Crystals of space group P3_121: volume per atom and density

For 7 crystals of space group P3_121 we list here the volume per atom and density, which were obtained from calculations with PBE, carried out in VASP. Unlike the other columns, the mean atomic mass requires no calculation of this kind, since it is fixed by the formula alone.

```
crystal,mean atomic mass (u),volume per atom (Å³),density (g/cm³)
C,12.01,9.86,2.0
BeCdO2,38.36,10.67,6.0
SiO2,20.03,13.33,2.5
Be2Ge,30.22,13.40,3.7
Os,190.23,14.33,22.0
Cd,112.41,26.76,7.0
Bi,208.98,35.13,9.9
```

- Of the crystals listed, Bi has the largest volume per atom, 35.13 Å³, and C the smallest, at 9.86 Å³.
- The mean atomic mass and the volume per atom tend to go together: where the mean atomic mass is higher, the volume per atom is mostly larger as well.
- The tendency does not hold everywhere. Compared with SiO2, BeCdO2 has the higher mean atomic mass (38.36 u against 20.03 u) but a volume per atom that is smaller, 10.67 Å³ against 13.33 Å³.